# Calculated Young's modulus, bulk modulus, density and mean nearest-neighbour distance for crystals that contain iron

Below you'll find Young's modulus, bulk modulus, density and mean nearest-neighbour distance for 6 crystals that contain iron. These are calculated values (PBEsol, run in VASP).

\begin{tabular}{lrrrr}
\hline
crystal & Young's modulus (GPa) & bulk modulus (GPa) & density (g/cm³) & mean nearest-neighbour distance (Å) \\
\hline
Mn3Fe (Cu3Au type) & 408.86 & 313.34 & 8.974 & 2.4349 \\
FeW3 (Fm-3m) & 312.64 & 288.27 & 17.256 & 2.6675 \\
FeSi (NiAs type) & 349.45 & 229.51 & 6.366 & 2.3341 \\
NbFeAs (half-Heusler) & 266.18 & 208.93 & 8.310 & 2.4393 \\
Nb4FeRu3Sb4 (P-43m) & 196.36 & 185.09 & 9.052 & 2.5937 \\
FePbO2 (P4/mmm) & 143.96 & 118.17 & 8.924 & 2.3787 \\
\hline
\end{tabular}

Going up in mean nearest-neighbour distance, the density mostly goes up as well: a larger mean nearest-neighbour distance tends to come with a higher density. NbFeAs doesn't fit that tendency. Its mean nearest-neighbour distance is larger than that of Mn3Fe (2.4393 Å against 2.4349 Å), yet its density is lower (8.310 g/cm³ against 8.974 g/cm³). At the top end for density is FeW3 with 17.256 g/cm³. At the bottom is FeSi with 6.366 g/cm³.